### Films with (110) faces, calculated electron affinity and minimum direct gap

Calculated electron affinity and minimum direct gap for 9 films with (110) faces. Method LDA, program GPAW 26.7.0. Geometry from a prior relaxation with PBE.

| crystal | crystal structure | film | electron affinity (eV) | minimum direct gap (eV) |
|---|---|---|---|---|
| AlAs(110) | zinc blende | 10.1 Å | 4.7 | 1.271 |
| InAs(110) | zinc blende | 13.1 Å | 4.7 | 0.371 |
| SiO2(110) | rutile | 6.0 Å | 4.4 | 4.034 |
| GaCuS2(110) | I-42d | 9.5 Å | 4.3 | 1.121 |
| Sn(110) | diamond | 4.7 Å, H-capped | 4.0 | 1.301 |
| SiGe(110) | zinc blende | 15.8 Å, H-capped | 3.7 | 0.812 |
| SiC(110) | zinc blende | 13.9 Å, H-capped | 3.6 | 1.698 |
| YScInN3(110) | – | 10 Å, Y at the surface | 3.4 | 0.691 |
| Na2Te(110) | antifluorite | 12.9 Å | 3.0 | 1.927 |

SiO2(110) has the largest minimum direct gap in the table, 4.034 eV. InAs(110) has the smallest, 0.371 eV. Electron affinity versus minimum direct gap: no discernible pattern. The 3 crystals that contain silicon average 2.181 eV in minimum direct gap. The others average 1.114 eV.